### Minimum direct gaps across crystals that contain selenium

This page collects 10 crystals that contain selenium together with their minimum direct gaps, which we calculated with r2SCAN using GPAW. The mean atomic mass is not a result of the calculations but follows directly from the chemical formula.

```
crystal       structure  mean atomic mass (u)  minimum direct gap (eV)
Ca3SeS2           P-6m2                    44                      3.0
Na3AsSe3            R3c                    54                      2.2
LiInSe2           I-42d                    70                      2.1
CaZnCdSe3          P3m1                    76                      1.5
KSe3Br              R3m                    71                      1.4
Cs2PdPt2Se4        Fmmm                   120                      1.0
Pb2TeSe              Cm                   155                      0.9
Pb5SeS4            C2/m                   124                      0.6
Na4Ag4Te2SeS       I4mm                    74                      0.6
SnPbTeSe            R3m                   133                      0.3
```

Crystals with a higher mean atomic mass mostly have a smaller minimum direct gap, although the trend is not strict. One exception to this is Cs2PdPt2Se4, which has a higher mean atomic mass than Na4Ag4Te2SeS (120 u against 74 u), yet its minimum direct gap of 1.0 eV is larger than the 0.6 eV of Na4Ag4Te2SeS.